**Calculated bulk modulus, volume per atom, Young's modulus and Poisson's ratio of crystals of two elements**

For 15 crystals of two elements, the bulk modulus, volume per atom, Young's modulus and Poisson's ratio listed here were obtained from calculations with r2SCAN+rVV10, carried out in VASP 6.6.1.

\begin{tabular}{lrrrr}
\hline
crystal & bulk modulus (GPa) & volume per atom (Å³) & Young's modulus (GPa) & Poisson's ratio \\
\hline
HfB2 (P6/mmm) & 264.22 & 9.8 & 585.13 & 0.13 \\
TaB2 (P6/mmm) & 319.07 & 9.1 & 508.16 & 0.23 \\
HfRh3 (Cu3Au type) & 249.24 & 14.9 & 336.13 & 0.28 \\
AlRu (CsCl type) & 228.52 & 13.2 & 308.24 & 0.28 \\
Nb3Pt (Pm-3n) & 222.48 & 17.4 & 239.12 & 0.32 \\
SnO2 (fluorite) & 245.25 & 10.7 & 205.24 & 0.36 \\
ZrNi3 (Cu3Au type) & 189.27 & 12.7 & 182.22 & 0.34 \\
SiGe (zinc blende) & 88.00 & 21.2 & 153.57 & 0.21 \\
SnS2 (Fd-3m) & 48.32 & 23.1 & 77.77 & 0.23 \\
PtS2 (P6\_3mc) & 51.27 & 19.3 & 76.55 & 0.25 \\
ZrSe2 (CdI2 type) & 34.03 & 25.7 & 57.30 & 0.22 \\
GeS (Pnma) & 29.56 & 21.2 & 55.03 & 0.19 \\
PbS2 (P6\_3mc) & 34.38 & 24.2 & 44.73 & 0.28 \\
CoCl2 (CdI2 type) & 29.77 & 20.3 & 37.62 & 0.29 \\
HgTe (zinc blende) & 42.65 & 35.0 & 36.28 & 0.36 \\
\hline
\end{tabular}

The largest volume per atom in the table belongs to HgTe (35.0 Å³). The smallest is that of TaB2 (9.1 Å³). The Young's modulus generally decreases as the volume per atom increases. Where the volume per atom is larger, the Young's modulus is for the most part lower.

An exception is found in HfRh3 and SnO2. The volume per atom of HfRh3 is larger (14.9 Å³ against 10.7 Å³), but its Young's modulus, at 336.13 GPa, is higher than that of SnO2, at 205.24 GPa. Another departure concerns SnS2 and CoCl2. Although SnS2 possesses the larger volume per atom of the two, 23.1 Å³ as opposed to 20.3 Å³, its Young's modulus of 77.77 GPa is higher than that of CoCl2, which is 37.62 GPa.